## Crystals of four elements: minimum optical phonon frequency, transverse speed of sound, elastic constant C13 and density

For 19 crystals of four elements, the table gives the minimum optical phonon frequency, transverse speed of sound, elastic constant C13 and density as calculated with MACE-MPA-0 using MACE.

| crystal | structure | min. optical phonon at Γ (cm⁻¹) | transverse speed of sound (km/s) | C13 (GPa) | density (g/cm³) |
|---|---|---|---|---|---|
| Ba4CaSn5O15 | P4/mmm | −127 | 3.527 | 77 | 6.562 |
| TiCo6Si3Ge3 | P3m1 | −69 | 3.600 | 122 | 7.184 |
| Mg2ZnCdTe4 | R3m | 25 | 1.724 | 23 | 4.518 |
| Zn2Cd2TeS3 | P3m1 | 26 | 1.823 | 33 | 4.752 |
| ZnCdSn2Sb4 | I-4 | 33 | 1.535 | 37 | 5.498 |
| MgSnPbS3 | P3m1 | 45 | 2.170 | 44 | 5.286 |
| Ba2SrNb3O9 | P-3m1 | 46 | 3.413 | 122 | 6.184 |
| Al6As3P2N | P3m1 | 50 | 2.962 | 61 | 3.149 |
| Ca3BiAs2P | P-6m2 | 54 | 1.797 | 12 | 3.375 |
| TiNbWC3 | P3m1 | 65 | 4.242 | 239 | 9.404 |
| Ta2VSiC2 | I4mm | 69 | 3.149 | 136 | 9.805 |
| CuAgSnBi | P3m1 | 69 | 1.333 | 39 | 8.957 |
| TiIrRuW | P4mm | 71 | 1.969 | 210 | 14.534 |
| MgTiBi2O6 | R-3 | 74 | 2.840 | 40 | 7.605 |
| Cu4SiGeO8 | I-4 | 76 | 2.133 | 102 | 4.786 |
| Hf2TiCN2 | I4mm | 118 | 4.014 | 152 | 10.926 |
| Y2ScInO6 | R3 | 142 | 3.454 | 90 | 5.259 |
| TiTaCN | P4/mmm | 142 | 4.164 | 132 | 10.236 |
| ScTaSi2O8 | I-4 | 175 | 4.005 | 129 | 5.827 |

As a rule, the transverse speed of sound is higher where the elastic constant C13 is higher, with some exceptions. One exception is TiIrRuW. It has a higher elastic constant C13 than Ba4CaSn5O15, 210 GPa against 77 GPa, but a lower transverse speed of sound, 1.969 km/s against 3.527 km/s. Crystals that contain carbon, 4 in number, average 165 GPa in elastic constant C13. The remaining ones average 76 GPa. Phonon frequencies printed with a minus sign are imaginary. They show that the structure cannot remain stable in this form.